The table below lists net spin moments per atom for 12 crystals that contain oxygen, calculated with r2SCAN in VASP 6.6.1. Structures were not relaxed at this level but taken from a PBE relaxation. Note on the mass column: it is determined by the formula and involves no calculation.

| crystal | structure | mean atomic mass (u) | net moment per atom (μB) |
|---|---|---|---|
| NaTmO2 | I4_1/amd | 55.98 | 0.500 |
| MgCr2O4 | spinel | 27.47 | 0.857 |
| PrH3O3 | P6_3/m | 27.42 | 0.286 |
| CdCu2O3 | P3m1 | 47.92 | 0.332 |
| HfVO4 | Pmc2_1 | 48.90 | 0.167 |
| TaCrO4 | Cmmm | 49.49 | 0.500 |
| NdClO | Cmme | 65.23 | 0.000 |
| FeBO3 | R-3c | 22.93 | 1.000 |
| GdScO3 | P3m1 | 50.04 | 1.400 |
| AlFeBi2O6 | R3 | 59.68 | 0.497 |
| LiV2O4 | spinel | 24.69 | 0.429 |
| Sr2ZrRuO6 | P4/mmm | 46.35 | 0.216 |

Of all entries, GdScO3 has the largest net spin moment per atom, at 1.400 μB. NdClO has the smallest, at 0.000 μB. Sorted by net spin moment per atom, the mean atomic mass values are scattered without a clear pattern.